We ran optB86b-vdW calculations in VASP 6.6.1 for 7 crystals of three elements. The table shows the resulting band gap and effective hole mass. The geometries come from an earlier relaxation with PBE+D3(BJ). The column for mean atomic mass comes from the formula alone.

<table>
<tr><th>crystal</th><th>structure</th><th>mean atomic mass (u)</th><th>band gap (eV)</th><th>hole mass (mₑ)</th></tr>
<tr><td>AlCuI4</td><td>C2/m</td><td>99.69</td><td>0.44</td><td>0.92</td></tr>
<tr><td>W2TeS3</td><td>Pmn2_1</td><td>98.58</td><td>0.70</td><td>0.83</td></tr>
<tr><td>MoSeS</td><td>C2/m</td><td>68.99</td><td>0.73</td><td>0.83</td></tr>
<tr><td>Mo2Se3S</td><td>P2_1/m</td><td>76.81</td><td>0.67</td><td>0.92</td></tr>
<tr><td>Mo2TeS3</td><td>Pmn2_1</td><td>69.28</td><td>0.58</td><td>0.94</td></tr>
<tr><td>WMo3S8</td><td>Imm2</td><td>60.68</td><td>0.77</td><td>0.70</td></tr>
<tr><td>W2TeSe3</td><td>P2_1/m</td><td>122.03</td><td>0.66</td><td>1.00</td></tr>
</table>

On the whole, the effective hole mass is smaller in crystals whose band gap is larger. An example against the trend: W2TeSe3 has a band gap of 0.66 eV, AlCuI4 one of 0.44 eV. The effective hole mass of W2TeSe3 is 1.00 mₑ, which is larger than 0.92 mₑ for AlCuI4. Among the entries, 3 contain tungsten. Their band gap averages 0.71 eV, while the other crystals average 0.60 eV. Of all entries, WMo3S8 has the largest band gap, 0.77 eV. AlCuI4 has the smallest one, 0.44 eV.